### Calculated volume per atom and effective electron mass of crystals of space group R-3m

For 6 crystals of space group R-3m, the table gives the volume per atom and effective electron mass as calculated with LDA in GPAW. The mean atomic mass is not a calculated result. It follows from the formula.

```json
[
  {"crystal": "LiYTe2", "volume per atom (Å³)": 26.52, "mean atomic mass (u)": 87.76, "electron mass (mₑ)": 0.35},
  {"crystal": "Ca2AsBr", "volume per atom (Å³)": 26.11, "mean atomic mass (u)": 58.75, "electron mass (mₑ)": 0.40},
  {"crystal": "LiYS2", "volume per atom (Å³)": 18.99, "mean atomic mass (u)": 39.99, "electron mass (mₑ)": 0.41},
  {"crystal": "GaCuO2", "volume per atom (Å³)": 10.78, "mean atomic mass (u)": 41.32, "electron mass (mₑ)": 0.47},
  {"crystal": "InCuO2", "volume per atom (Å³)": 13.19, "mean atomic mass (u)": 52.59, "electron mass (mₑ)": 0.51},
  {"crystal": "AlCuO2", "volume per atom (Å³)": 9.68, "mean atomic mass (u)": 30.63, "electron mass (mₑ)": 0.72}
]
```

Highest value of effective electron mass: AlCuO2, 0.72 mₑ. Lowest value: LiYTe2, 0.35 mₑ. In most cases, a crystal whose effective electron mass is larger has a smaller volume per atom. An exception: InCuO2, with a larger effective electron mass than GaCuO2 (0.51 mₑ against 0.47 mₑ), has a volume per atom of 13.19 Å³, which is larger than the 10.78 Å³ of GaCuO2. Mean effective electron mass: 0.57 mₑ for the 3 crystals that contain copper, 0.39 mₑ for the rest.